# Summary of Fermi velocity, net spin moment per atom and degree of spin polarisation near the Fermi level across crystals that contain nickel

You'll find 7 crystals that contain nickel listed below together with their Fermi velocity, net spin moment per atom and degree of spin polarisation near the Fermi level, each calculated with vdW-DF-C09 using SIESTA.

| crystal | structure | mean Fermi velocity (×10⁵ m/s) | net moment per atom (μB) | degree of spin polarisation (%) |
|---|---|---|---|---|
| FeCoNiPt | Pmm2 | 2.765 | 1.4 | 59.71 |
| Ni2Pt | Immm | 2.651 | 0.5 | 68.38 |
| Co2NiIr | Pmm2 | 2.474 | 1.0 | 21.52 |
| Co2NiRh | Pmm2 | 2.617 | 1.2 | 31.88 |
| NiPt | R-3m | 3.184 | 0.5 | 62.22 |
| Co2NiAg | Pmm2 | 2.304 | 1.0 | 71.95 |
| MnAlNi2 | Heusler | 4.185 | 1.0 | 32.14 |

The Fermi velocity is highest for MnAlNi2, at 4.185 ×10⁵ m/s, and lowest for Co2NiAg, at 2.304 ×10⁵ m/s. As far as this table goes, knowing the Fermi velocity of a crystal tells you little about its net spin moment per atom.